## Calculated density, lattice parameter a and formation energy of crystals of space group P6/mmm that contain silicon

This table holds calculated density, lattice parameter a and formation energy for 7 crystals of space group P6/mmm that contain silicon. The calculations were done in CP2K 2026.2 at the PBEsol level. The mean atomic mass column needs no calculation, since it follows from the formula alone.

```
crystal   density (g/cm³)  mean atomic mass (u)   a (Å)  formation energy (eV/atom)
Si2Sn               4.759                 58.29  4.1907                      0.4241
RuSi2               6.571                 52.41  4.1187                      0.2208
ZrRu6Si6            7.739                 66.63  5.3067                     -0.4444
ZrPt6Si6           11.844                110.02  5.4548                     -0.4657
ZrCo6Si6            6.672                 47.18  4.8564                     -0.6128
YSi2                4.288                 48.36  4.0872                     -0.6138
ZrNi6Si6            6.451                 47.07  4.9079                     -0.6435
```

The lattice parameter a ranges from 4.0872 Å for YSi2 to 5.4548 Å for ZrPt6Si6. If one sorts the crystals by lattice parameter a, the density mostly increases along with it: a larger lattice parameter a tends to come with a higher density.

The tendency does not hold for Si2Sn and RuSi2. With 4.1907 Å against 4.1187 Å, Si2Sn has the larger lattice parameter a, but with 4.759 g/cm³ against 6.571 g/cm³, its density is lower. The 4 crystals that contain zirconium have a mean lattice parameter a of 5.1315 Å. For the others, the mean is 4.1322 Å.